### Volume per atom and minimum direct gap computed for crystals that contain gallium

The data set contains 16 crystals that contain gallium. For each, the volume per atom and minimum direct gap were calculated with r2SCAN+rVV10, using the unnamed code.

| crystal | structure | volume per atom (Å³) | minimum direct gap (eV) |
|---|---|---|---|
| Ba2TaGaO6 | Fm-3m | 13.0 | 4.464 |
| Lu4ScAl2GaO12 | R3 | 11.4 | 4.380 |
| GaInO3 | R-3 | 11.0 | 2.627 |
| GaP | zinc blende | 20.1 | 2.415 |
| Sc3GaInN5 | R3m | 11.2 | 2.109 |
| Ga2SeS | P-6m2 | 23.1 | 1.649 |
| GaAlAs2 | P-4m2 | 22.6 | 1.572 |
| Ga2S3 | R-3 | 18.5 | 1.253 |
| AlGa5As6 | R3 | 22.5 | 1.126 |
| GaTe | P6_3mc | 30.4 | 1.114 |
| Ga2GeSb2Se7 | P3m1 | 24.0 | 0.569 |
| Ga3Tl3TeSe5 | Cm | 28.5 | 0.510 |
| Al2GaSbAs2 | P3m1 | 24.7 | 0.313 |
| GaIn3N4 | P3m1 | 14.4 | 0.264 |
| GaInAs2 | P3m1 | 25.3 | 0.221 |
| GaInAs2 | R3m | 25.3 | 0.158 |

In general, a larger volume per atom is accompanied by a smaller minimum direct gap, with some exceptions. Ga2SeS and GaIn3N4 run against the tendency: with a volume per atom of 23.1 Å³ against 14.4 Å³, Ga2SeS has the larger volume per atom, whereas its minimum direct gap, 1.649 eV against 0.264 eV, is larger.

Of the crystals listed, 3 contain oxygen. Their mean volume per atom is 11.8 Å³, against 22.4 Å³ for the remainder. Lu4ScAl2GaO12 and Sc3GaInN5 have nearly the same volume per atom (11.4 Å³ and 11.2 Å³) but clearly different values of the minimum direct gap (4.380 eV and 2.109 eV).

These calculations do not indicate which of the crystals can actually be made. Some of the entries exist only on paper.